**Computed maximum atomic spin moment, degree of spin polarisation near the Fermi level and density of states near the Fermi level of crystals that contain nickel**

I ran WC calculations in FLEUR for 8 crystals that contain nickel, and the table gives their maximum atomic spin moment, degree of spin polarisation near the Fermi level and density of states near the Fermi level. Before these calculations, I relaxed the crystal structures with PBEsol.

| crystal | max. spin moment of an atom (μB) | degree of spin polarisation (%) | DOS within 0.2 eV of the Fermi level (states/eV per atom) |
|---|---|---|---|
| Mn3CoNiPt (P4mm) | 3.57 | 21.14 | 0.65 |
| MnGaNi2 (Heusler) | 3.20 | 31.02 | 0.68 |
| AlFeNiIr (Pmmm) | 2.70 | 52.27 | 0.87 |
| Fe3Co3Ni2 (Pmmm) | 2.57 | 37.48 | 1.02 |
| FeCoNi (I4mm) | 2.46 | 64.21 | 1.14 |
| FeCo8Ni (P3m1) | 2.17 | 49.32 | 0.96 |
| Co8NiRu (P3m1) | 1.71 | 44.17 | 0.96 |
| Co3Ni2Ru (Pmmm) | 1.68 | 29.65 | 1.31 |

Crystals with a larger maximum atomic spin moment mostly have a lower density of states near the Fermi level. FeCoNi does not follow this: its maximum atomic spin moment is larger than that of Co8NiRu (2.46 μB against 1.71 μB), yet its density of states near the Fermi level is higher (1.14 states/eV per atom against 0.96 states/eV per atom). Although Co8NiRu and Co3Ni2Ru match closely in maximum atomic spin moment (1.71 μB against 1.68 μB), their density of states near the Fermi level is clearly different (0.96 states/eV per atom against 1.31 states/eV per atom). At the top of the density of states near the Fermi level range is Co3Ni2Ru with 1.31 states/eV per atom, and at the bottom is Mn3CoNiPt with 0.65 states/eV per atom.